# Results for crystals that contain sulfur: mean nearest-neighbour distance, formation energy and band gap

Calculations with PBE in VASP were made for 10 crystals that contain sulfur, and the mean nearest-neighbour distance, formation energy and band gap obtained from them are listed below. Unlike the other columns, the mean atomic mass was not calculated but taken from the chemical formula.

\begin{tabular}{lrrrrr}
\hline
crystal & structure & mean nearest-neighbour distance (Å) & mean atomic mass (u) & formation energy (eV/atom) & band gap (eV) \\
\hline
ZnBi2S4 & I-42d & 2.50 & 87 & -0.415 & 1.3 \\
ZrPbS3 & P4mm & 2.53 & 79 & -1.020 & 1.2 \\
Sc2GaInS6 & R3 & 2.52 & 47 & -1.147 & 0.9 \\
Ge2Bi2Te3S2 & Cm & 2.66 & 112 & -0.122 & 0.7 \\
Cd4Hg2SeS5 & P3m1 & 2.59 & 91 & -0.457 & 0.2 \\
Hg2SeS & Cm & 2.63 & 128 & -0.156 & 0.0 \\
W2SO9 & P4/mmm & 1.83 & 45 & -1.314 & 0.0 \\
ZnHg2Se2S & Cm & 2.49 & 109 & -0.349 & 0.0 \\
ZrSiS & P4/nmm & 2.62 & 50 & -1.224 & 0.0 \\
Eu3Te2S & P-3m1 & 3.11 & 124 & -1.819 & 0.0 \\
\hline
\end{tabular}

The values of the mean nearest-neighbour distance spanned the range between W2SO9, with 1.83 Å, and Eu3Te2S, with 3.11 Å. In most cases, a crystal with a higher mean atomic mass than another also had a larger mean nearest-neighbour distance. An exception was found in ZnHg2Se2S and ZrSiS. Although the mean atomic mass was higher for ZnHg2Se2S (109 u) than for ZrSiS (50 u), the mean nearest-neighbour distance of ZnHg2Se2S was smaller: 2.49 Å against 2.62 Å. As a rule, PBE underestimates band gaps compared with measurement.